The table holds minimum optical phonon frequency and volume per atom for 11 crystals that contain molybdenum. The values come from MACE-MPA-0 calculations run in MACE.

| crystal | structure | min. optical phonon at Γ (cm⁻¹) | volume per atom (Å³) |
|---|---|---|---|
| MnMoB2 | I4_1md | 138.0 | 9.389 |
| TiMo2N3 | P-6m2 | 73.8 | 9.944 |
| NbMoCN | R3m | -57.8 | 10.731 |
| Nb3MoN4 | Pm-3m | -214.7 | 10.958 |
| Hf3Mo3CN5 | P3m1 | -101.6 | 11.150 |
| Na2TiMoO6 | P4/mmm | -214.5 | 11.965 |
| TaNbAl12Mo2 | Pmmm | 127.3 | 14.979 |
| Zr2TiMoSi8 | P2 | 118.7 | 15.030 |
| ZrIr2MoSi2 | Pmn2_1 | 79.0 | 15.104 |
| CuPtMo6 | Pm-3 | 58.5 | 15.446 |
| KIn2MoF6 | Fm-3m | -83.7 | 19.916 |

Volume per atom does not follow minimum optical phonon frequency in any clear way across these crystals. Of all entries, MnMoB2 has the highest minimum optical phonon frequency, at 138.0 cm⁻¹, and Nb3MoN4 the lowest, at -214.7 cm⁻¹. Negative entries in the phonon table denote imaginary frequencies. An imaginary frequency shows that the structure is not stable in this form.